Survey of maximum zone-centre phonon frequency without LO shift, minimum optical phonon frequency and mean nearest-neighbour distance across crystals of space group C2 that contain nitrogen

For 11 crystals of space group C2 that contain nitrogen, the maximum zone-centre phonon frequency without LO shift, minimum optical phonon frequency and mean nearest-neighbour distance were calculated with PET-OMat-S using UPET, and the results are collected in the table below.

| crystal | max. phonon at Γ, no LO shift (cm⁻¹) | min. optical phonon at Γ (cm⁻¹) | mean nearest-neighbour distance (Å) |
|---|---|---|---|
| YSc2In3N6 | 572.9 | 112.67 | 2.2957 |
| YSc2Ga3N6 | 634.7 | -110.09 | 2.1503 |
| TiNbN2 | 602.6 | -135.74 | 2.1387 |
| YSc2Al3N6 | 687.2 | -51.69 | 2.0890 |
| Cu2NCl | 532.3 | 81.13 | 2.0503 |
| Mg3Zn3Ga4N8 | 633.1 | 44.07 | 1.9970 |
| Fe3RuN | 620.6 | -125.66 | 1.9168 |
| Hf3Ge3N8 | 831.0 | 49.26 | 1.9011 |
| Hf3Si3N8 | 929.9 | 51.07 | 1.8050 |
| Sc3B5N8 | 1255.3 | 107.84 | 1.5755 |
| YSc2B3N6 | 1650.5 | -85.93 | 1.5481 |

The minimum optical phonon frequency ranges from -135.74 cm⁻¹ for TiNbN2 up to 112.67 cm⁻¹ for YSc2In3N6. Within this set, knowing the mean nearest-neighbour distance of a crystal says little about its minimum optical phonon frequency. Moving down the group within the series YSc2B3N6 -85.93 cm⁻¹, YSc2Al3N6 -51.69 cm⁻¹, YSc2Ga3N6 -110.09 cm⁻¹, YSc2In3N6 112.67 cm⁻¹, the minimum optical phonon frequency goes up at some steps and down at others. A negative value in the table below should be read as an imaginary frequency, and it shows that the structure is not stable as it stands.